Crystals of space group P4/mmm that contain germanium compared by density of states near the Fermi level and formation energy

Below are calculated values of density of states near the Fermi level and formation energy for 20 crystals of space group P4/mmm that contain germanium. The calculations used PBE in VASP 6.6.1. Some of these crystals exist only on paper. The calculations do not tell which of them can be made.

| crystal | DOS within 0.2 eV of the Fermi level (states/eV per atom) | formation energy (eV/atom) |
|---|---|---|
| Mn6GePb | 0.98 | 0.231 |
| Mn6ZnGe | 1.20 | 0.084 |
| HfNiGe5 | 0.58 | −0.008 |
| Mn6GaGe | 1.16 | −0.012 |
| Mn6AlGe | 1.20 | −0.044 |
| Mn6InGeC2 | 0.76 | −0.082 |
| Mn6GeSnC2 | 0.77 | −0.085 |
| Fe6PtGe | 0.78 | −0.087 |
| NiRuGe2 | 0.56 | −0.116 |
| BaIn4Ge3 | 0.50 | −0.124 |
| Mn6SiGeC2 | 0.65 | −0.151 |
| Rh6SiGe | 1.16 | −0.271 |
| YMn2Ge2C | 0.63 | −0.386 |
| Ru2SiGe | 0.17 | −0.401 |
| PrMn2Ge2C | 1.60 | −0.421 |
| Al3Ni5Ge2 | 0.43 | −0.426 |
| Y2InPdGe4 | 0.50 | −0.511 |
| HfGeN2 | 0.35 | −0.516 |
| ZrTiGe2 | 0.30 | −0.569 |
| ZrHfGe2 | 0.25 | −0.671 |

The density of states near the Fermi level and the formation energy tend to rise together. Some crystals do not follow this. PrMn2Ge2C has a higher density of states near the Fermi level than HfNiGe5, at 1.60 states/eV per atom against 0.58 states/eV per atom. Yet its formation energy is lower, at −0.421 eV/atom against −0.008 eV/atom. The highest formation energy here is 0.231 eV/atom, for Mn6GePb. The lowest is −0.671 eV/atom, for ZrHfGe2.